The values in this table were calculated, not taken from elsewhere: elastic constant C11, elastic constant C44 and mean nearest-neighbour distance for 12 crystals of space group I-4, from MACE-MPA-0 runs in MACE.

| crystal | C11 (GPa) | C44 (GPa) | mean nearest-neighbour distance (Å) |
|---|---|---|---|
| BPS4 | 68 | 28.87 | 1.959 |
| BPO4 | 155 | 62.95 | 1.483 |
| ZnAlGaSe4 | 61 | 33.76 | 2.444 |
| AlPSe4 | 33 | 15.72 | 2.274 |
| Al2CuAgS4 | 86 | 31.55 | 2.322 |
| ScTaGe2O8 | 400 | 54.57 | 1.847 |
| HfSnS4 | 14 | 4.45 | 2.411 |
| HfSnTe4 | 17 | 7.48 | 2.761 |
| BeTeO4 | 60 | 28.47 | 1.668 |
| ZrHfNbGeO8 | 371 | 37.58 | 1.928 |
| Zn4SiGeO8 | 153 | 60.49 | 1.794 |
| ZrHfSiGeSe8 | 96 | 10.66 | 2.467 |

Crystals with a higher elastic constant C44 mostly had a higher elastic constant C11 as well. ZnAlGaSe4 and ZrHfSiGeSe8 did not fit this. The elastic constant C44 of ZnAlGaSe4 was higher (33.76 GPa against 10.66 GPa), but its elastic constant C11 was lower, 61 GPa against 96 GPa. The 5 crystals that contain oxygen had a mean elastic constant C44 of 48.81 GPa, against 18.93 GPa for the rest.